## Results for crystals that contain oxygen: band gap and volume per atom

Collected below are the band gap and volume per atom of 10 crystals that contain oxygen, obtained from BLYP calculations carried out with the unnamed plane-wave code. Calculations of this kind do not show whether all of these crystals can be made. Some of them exist only on paper.

```json
[
  {"crystal": "Zn3CdO4", "structure": "Pm", "band gap (eV)": 0.42, "volume per atom (Å³)": 13.82},
  {"crystal": "KLiTa2O6", "structure": "Fm-3m", "band gap (eV)": 2.24, "volume per atom (Å³)": 13.01},
  {"crystal": "KTaO3", "structure": "cubic perovskite", "band gap (eV)": 2.14, "volume per atom (Å³)": 13.35},
  {"crystal": "LaAgO2", "structure": "P6_3/mmc", "band gap (eV)": 2.83, "volume per atom (Å³)": 20.52},
  {"crystal": "Sr2ZrTiO6", "structure": "I4/m", "band gap (eV)": 2.58, "volume per atom (Å³)": 13.52},
  {"crystal": "ZrO2", "structure": "I4_1/amd", "band gap (eV)": 3.85, "volume per atom (Å³)": 14.94},
  {"crystal": "Ca2ZrTiO6", "structure": "I4/m", "band gap (eV)": 2.83, "volume per atom (Å³)": 12.72},
  {"crystal": "Hf3SnO8", "structure": "P-43m", "band gap (eV)": 3.68, "volume per atom (Å³)": 11.67},
  {"crystal": "LiTaO3", "structure": "cubic perovskite", "band gap (eV)": 2.36, "volume per atom (Å³)": 12.66},
  {"crystal": "Sr2HfTiO6", "structure": "P4/mmm", "band gap (eV)": 2.39, "volume per atom (Å³)": 13.59}
]
```

The volume per atom gives little indication of the band gap here. Despite an almost equal volume per atom, 13.82 Å³ for Zn3CdO4 and 13.59 Å³ for Sr2HfTiO6, the two crystals show a distinctly different band gap: 0.42 eV and 2.39 eV, respectively.